## Results for crystals that contain zirconium: minimum direct gap and volume per atom

We calculated minimum direct gap and volume per atom for 11 crystals that contain zirconium with r2SCAN in the unnamed code, and the results are collected in the table below.

| crystal | structure | minimum direct gap (eV) | volume per atom (Å³) |
|---|---|---|---|
| Zr4HfS10 | R-3m | 0.36 | 19.613 |
| MgZrF6 | R-3 | 7.60 | 15.835 |
| BaZrO3 | P6_3/mmc | 3.67 | 15.459 |
| Sr2ZrPbO6 | P4/mmm | 1.77 | 14.649 |
| BaSrZr2O6 | I-42m | 4.07 | 14.388 |
| KLaZr2O6 | Pmm2 | 4.01 | 14.208 |
| KZr2BiO6 | Fm-3m | 1.26 | 14.142 |
| ZrTiO4 | Pmmn | 2.69 | 10.576 |
| Zr3TiO8 | Pm-3m | 2.04 | 10.558 |
| Zr3TiO8 | Pmmm | 2.17 | 10.550 |
| Zr2TiO6 | P-3m1 | 2.44 | 10.400 |

For volume per atom, the range runs from 10.400 Å³ for Zr2TiO6 up to 19.613 Å³ for Zr4HfS10. Knowing the volume per atom of a crystal here tells you little about its minimum direct gap. For volume per atom, the mean is 10.521 Å³ across the 4 crystals that contain titanium and 15.471 Å³ across the others.